**Table of density and mean nearest-neighbour distance for crystals of three elements**

This table gives 15 crystals of three elements with their density and mean nearest-neighbour distance, calculated in SevenNet 0.13.0 with SevenNet-l3i5+D3(BJ). Mean atomic mass is taken from the formula alone.

```json
[
  {"crystal": "BaAgBi (P6_3/mmc)", "density (g/cm³)": 7.75, "mean atomic mass (u)": 151.39, "mean nearest-neighbour distance (Å)": 3.135},
  {"crystal": "Cs2PtI6 (Fm-3m)", "density (g/cm³)": 5.54, "mean atomic mass (u)": 135.81, "mean nearest-neighbour distance (Å)": 2.999},
  {"crystal": "Sr4As2O (I4/mmm)", "density (g/cm³)": 4.53, "mean atomic mass (u)": 73.76, "mean nearest-neighbour distance (Å)": 2.719},
  {"crystal": "HfSn4Se10 (P-3m1)", "density (g/cm³)": 6.16, "mean atomic mass (u)": 96.20, "mean nearest-neighbour distance (Å)": 2.715},
  {"crystal": "SnSeS (Pm)", "density (g/cm³)": 5.20, "mean atomic mass (u)": 76.58, "mean nearest-neighbour distance (Å)": 2.634},
  {"crystal": "SiGe5Sn2 (Ama2)", "density (g/cm³)": 5.23, "mean atomic mass (u)": 78.58, "mean nearest-neighbour distance (Å)": 2.471},
  {"crystal": "W2SeS3 (P3m1)", "density (g/cm³)": 8.37, "mean atomic mass (u)": 90.47, "mean nearest-neighbour distance (Å)": 2.431},
  {"crystal": "Sn3PbO4 (I4mm)", "density (g/cm³)": 7.14, "mean atomic mass (u)": 78.42, "mean nearest-neighbour distance (Å)": 2.236},
  {"crystal": "In3SbO6 (R3)", "density (g/cm³)": 6.92, "mean atomic mass (u)": 56.22, "mean nearest-neighbour distance (Å)": 2.167},
  {"crystal": "Sc2InN3 (P3m1)", "density (g/cm³)": 4.62, "mean atomic mass (u)": 41.13, "mean nearest-neighbour distance (Å)": 2.113},
  {"crystal": "SrTiO3 (Amm2)", "density (g/cm³)": 5.06, "mean atomic mass (u)": 36.70, "mean nearest-neighbour distance (Å)": 2.083},
  {"crystal": "HfSn3O8 (Immm)", "density (g/cm³)": 7.35, "mean atomic mass (u)": 55.22, "mean nearest-neighbour distance (Å)": 2.081},
  {"crystal": "LiAg3O2 (Ibam)", "density (g/cm³)": 7.18, "mean atomic mass (u)": 60.42, "mean nearest-neighbour distance (Å)": 2.071},
  {"crystal": "HfTiO4 (Pmn2_1)", "density (g/cm³)": 4.28, "mean atomic mass (u)": 48.39, "mean nearest-neighbour distance (Å)": 1.891},
  {"crystal": "AlAsO4 (P3_121)", "density (g/cm³)": 3.35, "mean atomic mass (u)": 27.65, "mean nearest-neighbour distance (Å)": 1.714}
]
```

Crystals with a larger mean nearest-neighbour distance mostly have a higher mean atomic mass, with some exceptions. Compare Sr4As2O and W2SeS3. Sr4As2O has a larger mean nearest-neighbour distance (2.719 Å vs 2.431 Å), but its mean atomic mass is lower: 73.76 u vs 90.47 u. The largest mean nearest-neighbour distance belongs to BaAgBi (3.135 Å), the smallest mean nearest-neighbour distance to AlAsO4 (1.714 Å).